The following 14 point defects in crystals that contain zinc were calculated with PET-OMAD-S in UPET, and the table gives their defect formation energy, maximum shift of a host atom and outward shift of the neighbours.

```
crystal,crystal structure,defect,defect formation energy (eV),max. shift of a host atom (Å),mean outward shift of neighbours (Å)
Zn6Se5S,P3m1,"Se vacancy (site 2 of 5), cell of 35 atoms",3.53,0.706,-0.43
Zn3CdS4,P-43m,"Zn-on-Cd antisite, cell of 32 atoms",-0.46,0.151,-0.15
MgZnCdTe3,P3m1,"Zn-on-Mg antisite (site 2 of 2), cell of 48 atoms",0.90,0.113,-0.11
Zn2GaCuS4,I-42m,"S vacancy, cell of 31 atoms",3.14,0.599,-0.13
ZnAl,R-3m,"Zn-on-Al antisite, cell of 50 atoms",0.06,0.018,-0.01
ZnCuS2,P-4m2,"S vacancy, cell of 31 atoms",1.05,0.550,0.55
ZnTe,wurtzite,"Te vacancy, cell of 35 atoms",2.30,1.052,-0.14
ZnPd,R-3m,"Zn vacancy, cell of 31 atoms",0.64,0.086,-0.04
ZnCd3Se4,P-43m,"Zn-on-Cd antisite, cell of 32 atoms",-0.14,0.152,-0.15
Zn3Hg2SeS4,R3m,"Zn-on-Hg antisite (next to 4 S), cell of 30 atoms",-1.35,0.191,-0.17
HgZnTe2,P6_3mc,"Hg-on-Zn antisite, cell of 32 atoms",0.50,0.186,0.13
ZnPd6Pb,P4/mmm,"Zn-on-Pd antisite (site 2 of 2), cell of 32 atoms",-0.84,0.093,-0.02
ZnCdSeS,Pmm2,"S vacancy, +0.75% biaxial strain in the (100) plane, cell of 31 atoms",2.88,0.693,-0.13
Zn3SeS2,C222_1,"S vacancy (site 2 of 2), cell of 23 atoms",3.63,0.666,-0.13
```

There is a tendency for the defect formation energy to be higher in crystals whose maximum shift of a host atom is larger, with some exceptions. A counterexample is the Zn-on-Hg antisite in Zn3Hg2SeS4 against the Zn vacancy in ZnPd: its maximum shift of a host atom is larger (0.191 Å against 0.086 Å), but its defect formation energy of -1.35 eV is lower than the 0.64 eV of the Zn vacancy in ZnPd. The highest defect formation energy in the table belongs to the S vacancy in Zn3SeS2 (3.63 eV), the lowest to the Zn-on-Hg antisite in Zn3Hg2SeS4 (-1.35 eV). The defects carry no charge, and the atoms added or removed are exchanged with the pure elements.